Sheets that contain tin: electron affinity and ionisation energy

The table lists the electron affinity and ionisation energy of 8 sheets that contain tin. All values were calculated with PBEsol in GPAW. Before these calculations, all structures had been relaxed with PBE+D3(BJ).

```
crystal          form  electron affinity (eV)  ionisation energy (eV)
SnSeS        2 layers                     5.3                   6.101
TiSn2S6  single layer                     5.9                   6.363
PtSnSe4      2 layers                     4.7                   5.326
ZrSnS4       2 layers                     6.5                   6.558
SnO      single layer                     2.5                   5.463
BaSnF4       2 layers                     2.3                   5.609
HfSnS4   single layer                     6.3                   6.540
PtSnS4       2 layers                     4.9                   6.160
```

In this table, electron affinity and ionisation energy mostly rise together. A few crystals may depart from this. An example against the trend is PtSnSe4. Its electron affinity of 4.7 eV exceeds the 2.3 eV of BaSnF4. Its ionisation energy of 5.326 eV is nonetheless lower than that of BaSnF4, which is 5.609 eV.